For 13 crystals that contain lithium we calculated the transverse speed of sound and volume per atom with PET-OMat-S+D3(BJ) in UPET, and the results are gathered in the table below.

| crystal | structure | transverse speed of sound (km/s) | volume per atom (Å³) |
|---|---|---|---|
| Cs3LiGe4 | Pnma | 1.2 | 34.353 |
| CaLiSb | P4/nmm | 2.8 | 23.703 |
| LiInS2 | I-42d | 2.2 | 22.139 |
| NaLi5Sb2 | P3m1 | 2.7 | 19.843 |
| LiAgB2S4 | I-4 | 2.9 | 15.056 |
| K3LiCr2O8 | P-3m1 | 2.3 | 14.844 |
| Li2S | antifluorite | 4.5 | 14.322 |
| LiTlC | half-Heusler | 2.6 | 13.959 |
| Li2TaSbO6 | R3 | 4.1 | 10.472 |
| Li2TiWO6 | R3 | 3.8 | 10.063 |
| LiMg6InO8 | P4/mmm | 5.0 | 9.792 |
| LiAlC | half-Heusler | 7.1 | 9.534 |
| CaLiH3 | cubic perovskite | 5.7 | 8.922 |

Of all the crystals in the table, Cs3LiGe4 has the largest volume per atom at 34.353 Å³, while CaLiH3 has the smallest at 8.922 Å³. Crystals with a larger volume per atom mostly have a lower transverse speed of sound, although the trend is not strict. One exception to this is CaLiSb, which has a larger volume per atom than K3LiCr2O8 (23.703 Å³ against 14.844 Å³), yet its transverse speed of sound of 2.8 km/s is higher than the 2.3 km/s of K3LiCr2O8.